Computed electron affinity, mean nearest-neighbour distance and ionisation energy for films with (010) faces

Values for electron affinity, mean nearest-neighbour distance and ionisation energy of 8 films with (010) faces come from rev-vdW-DF2 calculations run in CP2K 2026.2.

| crystal | crystal structure | film | electron affinity (eV) | mean nearest-neighbour distance (Å) | ionisation energy (eV) |
|---|---|---|---|---|---|
| GePbO4(010) | – | 10 Å, O at the surface | 7.26 | 1.98 | 7.324 |
| Ru2Te3S(010) | – | 13 Å, S at the surface | 5.03 | 2.55 | 5.189 |
| Ru2Te3Se(010) | – | 13 Å, Se at the surface | 4.91 | 2.59 | 5.134 |
| YSc3Al2In3N9(010) | – | 7 Å, Al at the surface | 4.20 | 2.18 | 4.897 |
| YSc3Ga2In3N9(010) | – | 7 Å, Ga at the surface | 4.60 | 2.22 | 4.885 |
| YIn2N3(010) | Immm | 4.8 Å | 4.02 | 2.34 | 4.312 |
| Lu2YSc3In3N9(010) | – | 7 Å, Lu at the surface | 3.18 | 2.28 | 4.228 |
| YScInN3(010) | – | 7 Å, Y at the surface | 3.00 | 2.29 | 4.170 |

At 2.59 Å, the mean nearest-neighbour distance of Ru2Te3Se(010) is the largest here. The mean nearest-neighbour distance of GePbO4(010), 1.98 Å, is the smallest. In this set, the ionisation energy shows no clear trend with the mean nearest-neighbour distance.